### Crystals that contain zinc: density of states near the Fermi level and Fermi velocity

The table lists the density of states near the Fermi level and Fermi velocity of 8 crystals that contain zinc, calculated with r2SCAN in Quantum ESPRESSO 7.5. Structures come from an earlier relaxation with PBE. The mean atomic mass column is derived from the formula, not computed.

```
crystal,DOS within 0.2 eV of the Fermi level (states/eV per atom),mean Fermi velocity (×10⁵ m/s),mean atomic mass (u)
ZnCuO2 (P4/mmm),0.377,4.55,40.23
ZnAl (R-3m),0.317,14.59,46.18
TiZnNi2 (Pmmm),0.731,3.48,57.66
ZnFeNi2 (Pmmm),0.543,4.71,59.65
TaZnN2 (P-6m2),0.454,3.41,68.59
Zn2NiPd (P4/mmm),0.399,6.18,73.97
ZnNi2Re (Pmmm),0.760,2.76,92.24
Zn2PdPt (P4/mmm),0.301,8.22,108.06
```

Density of states near the Fermi level and Fermi velocity mostly run opposite: a higher density of states near the Fermi level usually comes with a lower Fermi velocity. One exception is ZnAl compared with Zn2PdPt: a higher density of states near the Fermi level (0.317 states/eV per atom against 0.301 states/eV per atom), but a higher Fermi velocity (14.59 ×10⁵ m/s against 8.22 ×10⁵ m/s). Of the crystals, 4 contain nickel. Their mean density of states near the Fermi level is 0.608 states/eV per atom, against 0.362 states/eV per atom for the others.